SIESTA was used with LDA to calculate lattice parameter a and formation energy. The calculations cover 11 crystals of space group Fmm2 that contain sulfur. The table below gives the results.

```
crystal       a (Å)  formation energy (eV/atom)
Li2ZnGeSe2S2  7.508                      -0.849
Pb2SeS3       7.532                      -0.452
ZnCu2GeSe2S2  7.558                      -0.379
ZnAg2GeSe2S2  7.560                      -0.293
ZnAu2GeSe2S2  7.561                      -0.141
TiZnCu2Se2S2  7.649                      -0.642
Pb2Se3S       7.657                      -0.379
ZnCu2SnSe2S2  7.725                      -0.390
Zn2AlAgSe2S2  7.873                      -0.703
ZnCu2PbSe2S2  7.895                      -0.307
TiAg4Se2S2    8.375                      -0.414
```

For TiAg4Se2S2, the lattice parameter a is 8.375 Å. No other crystal in the table reaches this value. At the other end, Li2ZnGeSe2S2 has the smallest lattice parameter a, 7.508 Å. In this table, the formation energy and the lattice parameter a show no clear relation.

The series ZnCu2GeSe2S2 7.558 Å, ZnAg2GeSe2S2 7.560 Å, ZnAu2GeSe2S2 7.561 Å replaces one element by the next one down its group. Each step raises the lattice parameter a. The 3 crystals that contain silver have a mean lattice parameter a of 7.936 Å. The other crystals have a mean lattice parameter a of 7.636 Å.